# Volume per atom and density of crystals that contain titanium

We calculated the volume per atom and density of 14 crystals that contain titanium with LDA, using CP2K, and the results are collected in the following table. The mean atomic mass listed in the table follows from the composition and requires no calculation.

\begin{tabular}{lrrrr}
\hline
crystal & structure & mean atomic mass (u) & volume per atom (Å³) & density (g/cm³) \\
\hline
TiO2 & Fd-3m & 26.62 & 23.59 & 1.9 \\
Ca2Ti2O5 & P4/mmm & 28.43 & 11.57 & 4.1 \\
TiMnO3 & R3c & 30.16 & 10.16 & 4.9 \\
Ti2SiC & P6\_3/mmc & 33.96 & 12.30 & 4.6 \\
ZrTi2N3 & Immm & 38.16 & 9.97 & 6.4 \\
TiSnO4 & P6\_3mc & 38.43 & 25.55 & 2.5 \\
Ti2Si & Fd-3m & 41.27 & 16.32 & 4.2 \\
CdTiO3 & R-3 & 41.65 & 11.45 & 6.0 \\
ZrTiS4 & P-4m2 & 44.56 & 18.37 & 4.0 \\
TiAlCu & P3m1 & 46.13 & 13.90 & 5.5 \\
PbTiO3 & R3m & 60.61 & 11.95 & 8.4 \\
TiSe & Pnma & 63.42 & 16.49 & 6.4 \\
ZrTiSe4 & P2\_1/m & 75.83 & 20.73 & 6.1 \\
TiMoTe3S & P3m1 & 93.11 & 23.39 & 6.6 \\
\hline
\end{tabular}

- The density tends to be higher where the mean atomic mass is higher, although the trend is not strict.
- An exception is ZrTiS4: its mean atomic mass (44.56 u) is higher than that of TiMnO3 (30.16 u), yet its density (4.0 g/cm³) is lower than that of TiMnO3 (4.9 g/cm³).
- That ZrTiS4 is less dense than TiMnO3 while having heavier atoms is explained by the volume per atom, which is 18.37 Å³ for ZrTiS4 against 10.16 Å³ for TiMnO3. Because density is the mean atomic mass over the volume per atom, the larger volume fully accounts for the result.
- TiAlCu and ZrTi2N3 likewise do not follow the tendency. With 46.13 u, the mean atomic mass of TiAlCu is higher than the 38.16 u of ZrTi2N3, but its density (5.5 g/cm³) is lower than that of ZrTi2N3 (6.4 g/cm³).
- Density equals the mean atomic mass divided by the volume per atom. For TiAlCu, the heavier atoms are outweighed by a volume per atom of 13.90 Å³, compared with 9.97 Å³ for ZrTi2N3, and TiAlCu is therefore the less dense crystal.
- The density ranges from 1.9 g/cm³ for TiO2 to 8.4 g/cm³ for PbTiO3.
- Despite a similar mean atomic mass, 38.16 u for ZrTi2N3 and 38.43 u for TiSnO4, the two crystals differ considerably in density: 6.4 g/cm³ and 2.5 g/cm³.